Table of minimum direct gap, mean nearest-neighbour distance and lattice parameter b for crystals of space group Cm that contain germanium

Below are 8 crystals of space group Cm that contain germanium. For each one the minimum direct gap, mean nearest-neighbour distance and lattice parameter b were calculated with GFN1-xTB, using tblite.

```
crystal   minimum direct gap (eV)  mean nearest-neighbour distance (Å)   b (Å)
Si3Ge13                      0.32                                 2.49  4.0795
SiGe3                        0.53                                 2.48  4.0495
Si7Ge8Sn                     0.58                                 2.46  4.0615
Si6Ge5Sn                     0.15                                 2.44  4.0771
Si9Ge5                       0.66                                 2.44  4.0166
Si3Ge2                       0.69                                 2.44  4.0216
Si4Ge                        0.81                                 2.43  3.9915
Si2GeC5                      2.50                                 1.76  3.0047
```

Sort the crystals by lattice parameter b. The minimum direct gap then mostly falls. So a larger lattice parameter b tends to mean a smaller minimum direct gap. The trend fails for Si3Ge13 and Si6Ge5Sn. Their lattice parameter b values are 4.0795 Å and 4.0771 Å. Their minimum direct gap values are 0.32 eV and 0.15 eV. The minimum direct gap of Si3Ge13 is larger, although its lattice parameter b is larger. Si2GeC5 has the largest minimum direct gap in the table, 2.50 eV. The smallest minimum direct gap belongs to Si6Ge5Sn, with 0.15 eV.